# Calculated lattice parameter a, density of states near the Fermi level and Fermi velocity of crystals of the WC type

The table lists the lattice parameter a, density of states near the Fermi level and Fermi velocity of 8 crystals of the WC type, calculated with optB88-vdW in VASP. The mean atomic mass column derives from the formula of each crystal, not from the calculations.

\begin{tabular}{lrrrr}
\hline
crystal & a (Å) & DOS within 0.2 eV of the Fermi level (states/eV per atom) & mean Fermi velocity (×10⁵ m/s) & mean atomic mass (u) \\
\hline
WP & 3.26 & 0.41 & 6.4 & 107.41 \\
MoP & 3.26 & 0.41 & 5.9 & 63.46 \\
TaP & 3.33 & 0.15 & 4.0 & 105.96 \\
LuTe & 4.01 & 1.05 & 3.6 & 151.28 \\
FeNi & 2.50 & 0.95 & 3.1 & 57.27 \\
NbP & 3.34 & 0.28 & 3.0 & 61.94 \\
ZrTe & 3.80 & 0.17 & 2.6 & 109.41 \\
TiTe & 3.68 & 0.37 & 1.9 & 87.73 \\
\hline
\end{tabular}

A higher mean atomic mass tends to go with a larger lattice parameter a in this table. WP departs from this tendency: its mean atomic mass is higher than that of NbP (107.41 u against 61.94 u), yet its lattice parameter a is smaller (3.26 Å against 3.34 Å). The lattice parameter a ranges from 2.50 Å for FeNi to 4.01 Å for LuTe.